This table holds calculated formation energy, shear modulus and maximum zone-centre phonon frequency without LO shift for 10 crystals that contain phosphorus. The method was PBEsol, run in ABINIT 10.8.3.

| crystal | structure | formation energy (eV/atom) | shear modulus (GPa) | max. phonon at Γ, no LO shift (cm⁻¹) |
|---|---|---|---|---|
| AlGaSbP | Pmm2 | −0.24 | 37.40 | 397 |
| Al6SbP5 | P3m1 | −0.45 | 40.31 | 462 |
| Al2GaAs2P | Cm | −0.43 | 43.05 | 416 |
| InBAsP | Pmn2_1 | 0.01 | 55.47 | 685 |
| KSnP | P6_3mc | −0.37 | 20.34 | 309 |
| Al2GaP2N | Cm | −0.62 | 59.78 | 633 |
| BP | zinc blende | −0.44 | 163.62 | 811 |
| Al2GaAsP2 | Cm | −0.47 | 45.54 | 439 |
| Al2GaSbP2 | Cm | −0.34 | 40.45 | 436 |
| Mg3P2 | P-3m1 | −0.65 | 30.05 | 335 |

Crystals with a higher shear modulus mostly have a higher maximum zone-centre phonon frequency without LO shift as well. Al2GaAs2P and Al6SbP5 break the tendency. With 43.05 GPa, the shear modulus of Al2GaAs2P is higher than the 40.31 GPa of Al6SbP5. Its maximum zone-centre phonon frequency without LO shift, 416 cm⁻¹, is lower than the 462 cm⁻¹ of Al6SbP5. For BP, the maximum zone-centre phonon frequency without LO shift is 811 cm⁻¹. No other crystal here reaches that. At the other end stands KSnP, with 309 cm⁻¹.

Whether all of these crystals can be made is not shown by such calculations. Some have never been more than hypothetical.